**Computed work function, surface energy and mean nearest-neighbour distance for films that contain oxygen**

The work function, surface energy and mean nearest-neighbour distance shown here for 8 films that contain oxygen were not measured but calculated, with PBEsol as implemented in VASP 6.6.1.

```
crystal	crystal structure	film	work function (eV)	surface energy (J/m²)	mean nearest-neighbour distance (Å)
HfWO4(101)	P4/mmm	8.6 Å	3.8	1.1	2.064
TiRuO4(001)	P2_1/c	9.7 Å	5.6	1.3	1.868
NbVO4(100)	I-4m2	7.7 Å	4.4	0.8	1.899
Fe2CoO3(001)	I4/mmm	6.3 Å	3.8	0.7	2.059
Ti2NO(11-20)	R-3m	4.5 Å	3.4	2.5	2.012
NaCo2AgO4(010)	C2/m	7.2 Å	3.8	1.5	1.958
MoO2(100)	P4_2/mnm	11.5 Å	4.5	1.4	1.936
TiNiO3(0001)	R-3	13.6 Å	6.8	1.5	1.885
```

The work function was largest for TiNiO3(0001), at 6.8 eV, and smallest for Ti2NO(11-20), at 3.4 eV. A tendency was apparent for the mean nearest-neighbour distance to be smaller in crystals whose work function was larger.

An exception to this tendency was HfWO4(101): its work function was larger than that of Ti2NO(11-20) (3.8 eV against 3.4 eV), yet its mean nearest-neighbour distance was larger (2.064 Å against 2.012 Å). Among the crystals in the table, 3 contain titanium. Their mean work function was 5.3 eV, while that of the others was 4.1 eV.